## Formation energy and volume per atom of crystals of space group P2/m

The following table contains calculated values of formation energy and volume per atom for 13 crystals of space group P2/m. The calculations were carried out in SevenNet with SevenNet-0. The mean atomic mass in the table is not a result of the calculations. It follows directly from the formula.

```
crystal      formation energy (eV/atom)  volume per atom (Å³)  mean atomic mass (u)
TaW                             -0.1632                 17.11                182.39
Cu5Pt3                          -0.1557                 13.50                112.87
RhRu                             0.0453                 14.13                101.99
MnFeNiPt                        -0.0280                 12.09                 91.14
MnCu5                            0.0940                 12.04                 62.11
CaLuAl4Ge4                      -0.3924                 21.14                 61.35
Al6Cu4IrRu                      -0.3595                 14.25                 59.11
Ti3TaAl6Ni2                     -0.5064                 15.01                 50.32
Al5CoCu3                        -0.0342                 15.46                 42.72
YScO3                           -3.4769                 12.69                 36.37
Sc4S3O3                         -2.4810                 15.80                 32.40
Mg3CdO4                         -2.2353                 10.76                 31.17
Si3SnO8                         -2.2973                  9.12                 27.58
```

A higher mean atomic mass mostly goes with a higher formation energy in this table, but not in every case. Not all crystals follow the trend, as TaW and MnCu5 show. The mean atomic mass is higher for TaW (182.39 u versus 62.11 u), but the formation energy of TaW, -0.1632 eV/atom, is lower than that of MnCu5, 0.0940 eV/atom. A further exception is found for CaLuAl4Ge4 and Al5CoCu3. The higher mean atomic mass is held by CaLuAl4Ge4 (61.35 u against 42.72 u), yet its formation energy is lower: -0.3924 eV/atom compared with -0.0342 eV/atom for Al5CoCu3. If only the 4 crystals that contain oxygen are considered, a mean formation energy of -2.6226 eV/atom is obtained, compared with -0.1667 eV/atom for the remaining crystals.